### Mean nearest-neighbour distance and formation energy across crystals that contain vanadium

Below you'll find mean nearest-neighbour distance and formation energy for 17 crystals that contain vanadium. These are calculated values. I used VASP with SCAN. The mean atomic mass column comes straight from the formula, not from the calculations.

```
crystal   structure  mean nearest-neighbour distance (Å)  formation energy (eV/atom)  mean atomic mass (u)
VB2          P6/mmm                                 1.91                     -0.7341                  24.2
VCuO3           R-3                                 1.83                     -1.9562                  32.5
TiVN         P4/nmm                                 1.99                     -1.3774                  37.6
V2N          rutile                                 1.96                     -1.0224                  38.6
TiVMoN3        P3m1                                 2.08                     -1.1260                  39.5
TiVP2          Imm2                                 2.42                     -0.9612                  40.2
VAgO3           R-3                                 1.87                     -1.8541                  41.4
ScV2BrN2      P-6m2                                 2.10                     -1.0563                  42.5
TaVO5        Pmn2_1                                 1.78                     -2.7822                  44.6
ScV2IN2       P-6m2                                 2.15                     -0.8210                  50.3
NbVP2          Imm2                                 2.43                     -0.9356                  51.4
NbVB           P3m1                                 2.16                     -0.2282                  51.6
TaNb4VN6        P-6                                 2.07                     -1.3049                  57.3
NbVSi          P3m1                                 2.45                      0.0391                  57.3
TaVSi2         Pmmm                                 2.53                     -0.2313                  72.0
TaVP2          Imm2                                 2.42                     -0.8786                  73.5
Ta5VN6          P-6                                 2.06                     -1.2809                  86.6
```

The largest mean nearest-neighbour distance in the table belongs to TaVSi2 (2.53 Å). The smallest belongs to TaVO5 (1.78 Å). Crystals with a higher formation energy mostly have a larger mean nearest-neighbour distance as well. It's a tendency, not a rule. VB2 and ScV2BrN2 go against this. VB2 has the higher formation energy of the two (-0.7341 eV/atom against -1.0563 eV/atom), but its mean nearest-neighbour distance is smaller: 1.91 Å against 2.10 Å.